Set: 15 crystals that contain phosphorus. Quantities: band gaps. Source: PBE+D3(BJ) calculations in VASP. The crystal structures were relaxed beforehand with PBEsol. Mean atomic mass comes from the formula, not from the calculations. Measured band gaps are usually larger than those calculated with PBE+D3(BJ).

| crystal | structure | mean atomic mass (u) | band gap (eV) |
|---|---|---|---|
| InBAsP | Pmm2 | 58 | 0.000 |
| Ga8SbAs2P5 | R3m | 62 | 0.000 |
| AgAsPI | Pmm2 | 85 | 0.000 |
| Cd2PI | R3m | 96 | 0.151 |
| Al2In4Sb3P3 | Cm | 81 | 0.179 |
| GaInAsP | Pmm2 | 73 | 0.340 |
| NaZnP | P4/nmm | 40 | 0.937 |
| Al2AsP | P-4m2 | 40 | 1.241 |
| AlGaIn2P4 | Cm | 56 | 1.280 |
| GaP | wurtzite | 50 | 1.387 |
| Al2GaAsP2 | Cm | 43 | 1.397 |
| Al2AsP | Cm | 40 | 1.439 |
| AlGa2P3 | P3m1 | 43 | 1.462 |
| BiPO4 | P2_1/c | 51 | 3.932 |
| AlPO4 | I-4 | 20 | 5.731 |

In most cases, where the mean atomic mass is higher, the band gap is smaller. Compare BiPO4 and NaZnP. BiPO4 has the higher mean atomic mass, 51 u against 40 u. Its band gap, 3.932 eV, is still larger than the 0.937 eV of NaZnP. Mean atomic mass: 50 u for GaP, 51 u for BiPO4. Band gap: 1.387 eV and 3.932 eV. Close in the first, clearly apart in the second.